Formation energy and density of states near the Fermi level of crystals of space group P-6m2 from calculation

For 13 crystals of space group P-6m2, the formation energy and density of states near the Fermi level given in the table were obtained from LDA calculations performed with VASP. The column of mean atomic masses is derived from the formulas and is not a result of the calculations.

| crystal | formation energy (eV/atom) | mean atomic mass (u) | DOS within 0.2 eV of the Fermi level (states/eV per atom) |
|---|---|---|---|
| Hf2Nb3N5 | -1.665 | 71 | 0.3 |
| Zr2Nb3N5 | -1.647 | 53 | 0.4 |
| TiW3N4 | -0.996 | 82 | 0.4 |
| ReMoTe2S2 | -0.408 | 100 | 0.4 |
| Ti2Nb3N5 | -1.687 | 44 | 0.5 |
| Pt3Ru3W2 | -0.199 | 157 | 0.6 |
| WBiI | 0.490 | 173 | 0.9 |
| NiRu5 | 0.049 | 94 | 0.9 |
| Cu2IBr3 | -0.402 | 82 | 0.9 |
| MnFe3 | -0.175 | 56 | 1.2 |
| Al2Co3Ni3 | -0.323 | 51 | 1.4 |
| Co2IBr3 | -0.240 | 81 | 1.6 |
| ZnInCo4 | 0.237 | 69 | 1.6 |

- A higher formation energy is mostly found in crystals whose density of states near the Fermi level is also higher.
- This trend does not hold for every pair, however. Of Co2IBr3 and WBiI, Co2IBr3 has the higher density of states near the Fermi level (1.6 states/eV per atom against 0.9 states/eV per atom), yet its formation energy (-0.240 eV/atom) is lower than that of WBiI (0.490 eV/atom).
- A mean density of states near the Fermi level of 1.5 states/eV per atom is found for the 3 crystals that contain cobalt, against 0.7 states/eV per atom for the remaining crystals.